## Formation energy and density of states near the Fermi level across crystals that contain scandium

Here are 16 crystals that contain scandium, each with its formation energy and density of states near the Fermi level. The numbers come from calculations with r2SCAN, run in VASP.

```
crystal     structure  formation energy (eV/atom)  DOS within 0.2 eV of the Fermi level (states/eV per atom)
Y4ScAs5          I4/m                       −1.78                                                        0.1
ScAlGeO          R-3m                       −1.65                                                        0.1
ScAgSn          P-62m                       −0.50                                                        0.2
ScAl2GaAs4     I4/mmm                       −0.45                                                        0.3
ScZrGa2Ge2       Amm2                       −0.57                                                        0.4
ScPd7As2       I4/mmm                       −0.62                                                        0.4
Sc4Zn2CuIr       R-3m                       −0.59                                                        0.5
ScGa3C3         P-6m2                        0.55                                                        0.6
Sc5GeTe4         I4/m                       −1.28                                                        0.6
MgScTaAs         Pmmn                       −0.16                                                        0.6
ScC         rock salt                       −0.32                                                        0.7
Sc2Sb          P4/nmm                       −0.90                                                        0.8
Sc3S2            R-3m                       −1.70                                                        0.8
La3ScN          Pm-3m                       −0.60                                                        1.0
Sc6In2O         Fm-3m                       −1.05                                                        1.1
Sc3Al        P6_3/mmc                       −0.30                                                        1.5
```

Sorting the crystals by density of states near the Fermi level does not sort them by formation energy in any recognisable way. The mean density of states near the Fermi level comes to 0.3 states/eV per atom for the 4 crystals that contain arsenic. It comes to 0.7 states/eV per atom for all the others.

Calculations like these cannot tell whether every one of these crystals can actually be made. Some of them exist only on paper.